The table below lists the mean nearest-neighbour distance, Debye temperature, Poisson's ratio and shear modulus of 7 crystals that contain zirconium. All values were calculated with PBE in CP2K.

| crystal | structure | mean nearest-neighbour distance (Å) | elastic Debye temperature (K) | Poisson's ratio | shear modulus (GPa) |
|---|---|---|---|---|---|
| ZrHg3 | Cu3Au type | 3.150 | 169.0 | 0.36 | 26.1 |
| ZrZn2Al | P4/mmm | 2.862 | 426.1 | 0.22 | 67.4 |
| SrZrSeO2 | P4/mmm | 2.408 | 425.8 | 0.25 | 59.4 |
| ZrSnPb2O6 | P4/mmm | 2.247 | 419.4 | 0.27 | 78.5 |
| BaSrZrTiO6 | F-43m | 2.187 | 568.0 | 0.25 | 94.0 |
| Lu2Zr2O7 | Fd-3m | 2.135 | 485.2 | 0.28 | 88.6 |
| ZrHfO4 | Cmmm | 2.090 | 526.8 | 0.29 | 99.4 |

Of the crystals in the table, ZrHg3 has the largest mean nearest-neighbour distance, at 3.150 Å, and ZrHfO4 has the smallest, at 2.090 Å. Across most of the table, the crystals with a larger mean nearest-neighbour distance are the ones with a lower shear modulus. SrZrSeO2 and ZrZn2Al are one counterexample. The mean nearest-neighbour distance of ZrZn2Al (2.862 Å) is larger than that of SrZrSeO2 (2.408 Å), but the shear modulus of ZrZn2Al (67.4 GPa) is higher than that of SrZrSeO2 (59.4 GPa).